# Results for crystals of space group P6_3/mmc: band gaps

Here we have 11 crystals of space group P6_3/mmc. Their band gaps were computed with rSCAN, using GPAW. Before these calculations, the crystal structures were relaxed with a different method, rev-vdW-DF2. Unlike the other columns, the mean atomic mass needs no calculation, since the formula fixes it.

| crystal | band gap (eV) | mean atomic mass (u) |
|---|---|---|
| C | 0.00 | 12 |
| BN | 4.05 | 12 |
| SiC | 0.97 | 20 |
| BP | 0.00 | 21 |
| GeC | 0.58 | 42 |
| SnC | 0.18 | 65 |
| MoSe2 | 0.94 | 85 |
| GaTe | 0.36 | 99 |
| WSe2 | 1.08 | 114 |
| MoTe2 | 0.81 | 117 |
| WTe2 | 0.89 | 146 |

There is no obvious pattern linking the band gap to the mean atomic mass in these results. In the series SiC 0.97 eV, GeC 0.58 eV, SnC 0.18 eV, only one element changes, moving down its group, and the band gap falls at every step.